## Calculated values: maximum shift of a host atom and density of states near the Fermi level of point defects in crystals that contain tungsten

For 10 point defects in crystals that contain tungsten, the maximum shift of a host atom and density of states near the Fermi level were computed with PBEsol using VASP 6.6.1, and the results are given in the table.

| crystal | crystal structure | defect | max. shift of a host atom (Å) | DOS within 0.4 eV of the Fermi level (states/eV per atom) |
|---|---|---|---|---|
| NbWMo | P3m1 | Nb-on-W antisite, cell of 27 atoms | 0.02 | 0.516 |
| TiW | CsCl type | Ti-on-W antisite, cell of 32 atoms | 0.03 | 1.453 |
| WMoSi4 | P4/mmm | Si-on-Mo antisite, cell of 24 atoms | 0.03 | 0.273 |
| HfWO4 | P4/mmm | W-on-Hf antisite, cell of 24 atoms | 0.04 | 0.790 |
| Re3WB8 | Imm2 | Re vacancy (site 1 of 2), cell of 23 atoms | 0.05 | 0.299 |
| WMo3N4 | P-3m1 | N vacancy (next to 3 Mo and 3 W), cell of 31 atoms | 0.06 | 0.409 |
| WMo3Si8 | C2/m | Si vacancy (site 2 of 4), cell of 35 atoms | 0.11 | 0.320 |
| WSiC2 | R3m | Si vacancy, cell of 27 atoms | 0.31 | 0.379 |
| WO2 | Cmcm | W vacancy, cell of 23 atoms | 0.32 | 0.828 |
| TiWN2 | P3m1 | W vacancy (site 1 of 2), cell of 31 atoms | 0.37 | 0.512 |

Knowing the density of states near the Fermi level of a crystal in this table gives little indication of its maximum shift of a host atom.